# Density, band gap and volume per atom for a set of crystals of two elements

Here 16 crystals of two elements are compared by their density, band gap and volume per atom, each value calculated with revPBE+D3 as implemented in SIESTA 5.4.2.

```
crystal    structure  density (g/cm³)  band gap (eV)  volume per atom (Å³)
GeO2          rutile              5.8           0.79                  9.92
LiO         P6_3/mmc              2.4           2.10                  8.01
LaBr3         P6_3/m              5.1           3.09                 31.05
Lu2O3          P-3m1             10.2           3.78                 13.01
SiC      zinc blende              3.2           1.41                 10.50
BiI             C2/m              6.7           0.67                 41.49
La2O3          P-3m1              6.6           3.92                 16.46
LaCl3         P6_3/m              3.8           3.81                 26.50
Cu2O           Pn-3m              6.0           0.44                 13.29
AlSb     zinc blende              4.2           1.35                 29.69
Na3P          I4/mmm              2.0           0.75                 20.90
CaCl2       fluorite              2.4           5.29                 25.68
Si3N4         P6_3/m              3.1           4.15                 10.60
SnO2          rutile              6.5           0.27                 12.85
HgF2        fluorite              9.2           1.41                 14.30
MgI2            R-3m              4.4           3.41                 34.80
```

If the crystals are sorted by density, the band gap column does not follow in any clear way. Among the crystals, 3 contain lanthanum. Their mean band gap is 3.61 eV, while that of the others is 1.99 eV. Keep in mind that revPBE+D3 usually gives band gaps smaller than those measured.